## Elastic constant C33, maximum zone-centre phonon frequency without LO shift and elastic constant C13 across a set of crystals of space group P4/mmm

The table below collects the elastic constant C33, maximum zone-centre phonon frequency without LO shift and elastic constant C13 of 13 crystals of space group P4/mmm, all of them calculated with PET-OMat-S in UPET.

| crystal | C33 (GPa) | max. phonon at Γ, no LO shift (cm⁻¹) | C13 (GPa) |
|---|---|---|---|
| CsRbAu2 | 19.9 | 80.10 | 7 |
| MnCrTl2Cl6 | 60.1 | 245.73 | 24 |
| Mn2ZnCu | 102.8 | 218.89 | 85 |
| Al2Cu | 140.5 | 346.14 | 65 |
| AuPd2Sn | 157.8 | 158.49 | 127 |
| MnAl2Ni3 | 181.2 | 340.64 | 143 |
| Lu2Al8Co | 181.5 | 372.96 | 42 |
| Ca4Sc2Mn2O11 | 206.8 | 879.25 | 59 |
| Al4CoNiRh2 | 229.2 | 416.16 | 151 |
| FeCoNi6 | 249.6 | 275.18 | 136 |
| MnFe3Co2 | 261.2 | 287.47 | 153 |
| Nb5WSi4 | 287.4 | 288.19 | 124 |
| Co6GeSnC2 | 322.2 | 683.63 | 148 |

Of the crystals listed, MnFe3Co2 has the highest elastic constant C13, 153 GPa, and CsRbAu2 the lowest, at 7 GPa. A tendency can be seen between the two properties, in that a higher elastic constant C33 usually comes with a higher elastic constant C13. Compare Lu2Al8Co and Mn2ZnCu. Although the elastic constant C33 of Lu2Al8Co is higher (181.5 GPa against 102.8 GPa), its elastic constant C13 (42 GPa) is lower than the 85 GPa of Mn2ZnCu. MnAl2Ni3, with an elastic constant C33 of 181.2 GPa, and Lu2Al8Co, with 181.5 GPa, are hardly to be told apart by this measure, but their elastic constants C13, 143 GPa and 42 GPa, are clearly different. Among the 3 crystals that contain nickel, the elastic constant C13 is 143 GPa on average, while the remaining crystals give a mean of 83 GPa.

Whether all of these crystals can be made is not something these calculations can tell, and several of them are known only on paper.